Computed mean nearest-neighbour distance and surface energy for films with (010) faces

The table below gives the mean nearest-neighbour distance and surface energy of 8 films with (010) faces, all calculated with MACE-MPA-0 in MACE 0.3.16.

```
crystal         crystal structure    film  mean nearest-neighbour distance (Å)  surface energy (J/m²)
Mg2ZnCdO4(010)               Amm2   4.0 Å                               1.9622                  2.718
NiWO4(010)                   P2/c  11.2 Å                               1.8799                  1.099
NiCu5(010)                   C2/m   7.2 Å                               2.4999                  1.551
CaTi2O5(010)                 Pmmn  17.6 Å                               1.8921                  0.627
Nb2Cr2CN(010)              P2_1/m   6.1 Å                               2.0004                  2.655
HfPtSi2(010)               Pmn2_1   5.7 Å                               2.5028                  1.495
TaNbCN(010)                    Cm   9.0 Å                               2.1391                  2.281
Co5Ir(010)                   Cmmm  15.8 Å                               2.4887                  2.693
```

Mg2ZnCdO4(010) has the highest surface energy in the table, at 2.718 J/m², and CaTi2O5(010) the lowest, at 0.627 J/m². The surface energy and the mean nearest-neighbour distance seem to vary quite independently of each other in these crystals. The surface energy hardly differs between Nb2Cr2CN(010) (2.655 J/m²) and Co5Ir(010) (2.693 J/m²), whereas the mean nearest-neighbour distance does: 2.0004 Å for Nb2Cr2CN(010), 2.4887 Å for Co5Ir(010).